The table below lists the elastic constant C33 and shear modulus of 16 crystals of two elements, all calculated with PBEsol in the unnamed plane-wave code.

| crystal | C33 (GPa) | shear modulus (GPa) |
|---|---|---|
| Na2Zn (I4/mcm) | 59 | 10 |
| SiGe3 (P-4m2) | 126 | 53 |
| Th5Sn3 (P6_3/mcm) | 130 | 37 |
| PdSe (P4_2/m) | 168 | 21 |
| ThSi2 (I4_1/amd) | 170 | 53 |
| AlCu8 (I4/mmm) | 197 | 56 |
| AlNi2 (I4/mmm) | 215 | 53 |
| Lu2O3 (P-4m2) | 233 | 48 |
| TaV6 (I4/mmm) | 282 | 37 |
| CoCu (WC type) | 332 | 73 |
| TaPd3 (I4/mmm) | 348 | 100 |
| Al2Pt (I4/mmm) | 364 | 45 |
| Co3Ge2 (P-6m2) | 367 | 74 |
| CuIr2 (I4/mcm) | 440 | 54 |
| NbIr (P4/mmm) | 472 | 118 |
| SiO2 (rutile) | 715 | 209 |

- SiO2 gave the highest elastic constant C33 of all the crystals listed (715 GPa), and Na2Zn gave the lowest elastic constant C33 (59 GPa).
- Crystals with a higher shear modulus mostly had a higher elastic constant C33 as well.
- Comparing AlCu8 with Al2Pt went against the tendency: the shear modulus of AlCu8 was higher (56 GPa against 45 GPa), yet its elastic constant C33 was lower (197 GPa against 364 GPa).